Below are elastic constant C13, shear modulus, elastic constant C44 and elastic constant C33 for 18 crystals that contain selenium. The values were computed with PBEsol, using the unnamed plane-wave code.

```
crystal      structure  C13 (GPa)  shear modulus (GPa)  C44 (GPa)  C33 (GPa)
Nb4SeS3          P-6m2     128.67                99.82        124     366.83
Sc2SeS            R-3m      73.72                50.36         76     152.16
Hf5Se4            I4/m      75.67                52.40         71     171.02
Mg2SeS            R-3m      38.76                48.82         49     134.82
GaCuSiSe4          I-4      37.49                25.97         39      67.07
Pd3Se2             R32      66.68                35.09         37     162.75
Ba3SeS2          P-3m1      32.80                24.82         34      67.20
Zn3Cd2SeS4       I-4m2      59.00                24.09         30      92.44
CaGe3Se2S2      P4/mmm      13.74                40.89         26     173.08
Mg2Zn2HgSe5      I-4m2      47.00                18.89         26      71.04
Zn6TeSeS4         P3m1      40.65                30.87         25     131.34
CdGeSe2         P4/mmm      28.67                35.46         25     146.35
Zn3TeSeS          P3m1      36.39                27.85         23     118.59
InAgSe2          P-4m2      48.68                14.22         20      67.85
Zn2Hg2SeS3        P3m1      45.34                21.53         19     119.32
Na2Ag2TeSe        P4mm      27.14                15.21         14      57.21
MgCdSe2           P3m1      35.77                14.52         13      75.15
MgCd5Te4Se2       P3m1      30.18                13.30         11      70.54
```

- Nb4SeS3 has the highest shear modulus in the table (99.82 GPa), MgCd5Te4Se2 the lowest (13.30 GPa).
- The table shows a tendency toward a higher shear modulus in crystals with a higher elastic constant C33.
- The tendency does not hold for MgCdSe2 and GaCuSiSe4. Although the elastic constant C33 of MgCdSe2 (75.15 GPa) is higher than that of GaCuSiSe4 (67.07 GPa), its shear modulus (14.52 GPa) is lower than that of GaCuSiSe4 (25.97 GPa).